Films that contain silicon: calculated electron affinity, minimum direct gap and ionisation energy

This table gives the electron affinity, minimum direct gap and ionisation energy of 10 films that contain silicon. Every value was computed with PBEsol using VASP.

\begin{tabular}{lrrrrr}
\hline
crystal & crystal structure & film & electron affinity (eV) & minimum direct gap (eV) & ionisation energy (eV) \\
\hline
AlSiP3(001) & Pnma & 12.1 Å & 4.693 & 0.63 & 5.1 \\
Si5Ge3C2(010) & Cm & 3.5 Å & 4.388 & 0.79 & 5.0 \\
Si2GeC(11-20) & P6\_3mc & 6.9 Å & 4.170 & 0.53 & 4.6 \\
Th5Si5S4O16(110) & – & 13 Å, S at the surface & 3.829 & 2.11 & 5.9 \\
TiSiC2(11-20) & R3m & 9.5 Å & 3.537 & 0.96 & 4.3 \\
Si3Ge(11-20) & R3m & 5.8 Å, H-capped & 3.371 & 1.38 & 4.8 \\
SiGe(100) & Pmma & 3.9 Å, H-capped & 2.888 & 2.10 & 5.0 \\
GeSiC2(11-20) & R3m & 7.9 Å, H-capped & 2.718 & 2.20 & 4.8 \\
HfSiC2(11-20) & P3m1 & 8.4 Å & 2.647 & 1.36 & 3.9 \\
Y2Si2O7(110) & C2/m & 5.4 Å & 2.414 & 3.76 & 6.2 \\
\hline
\end{tabular}

In general, a larger minimum direct gap goes with a smaller electron affinity in this table. For Th5Si5S4O16(110) (minimum direct gap 2.11 eV, electron affinity 3.829 eV) and HfSiC2(11-20) (minimum direct gap 1.36 eV, electron affinity 2.647 eV), the tendency fails: the larger minimum direct gap belongs to Th5Si5S4O16(110), yet its electron affinity is larger. Th5Si5S4O16(110) and SiGe(100) have nearly the same minimum direct gap (2.11 eV and 2.10 eV) but clearly different electron affinity: 3.829 eV against 2.888 eV. Among all entries, AlSiP3(001) shows the largest electron affinity (4.693 eV) and Y2Si2O7(110) the smallest (2.414 eV).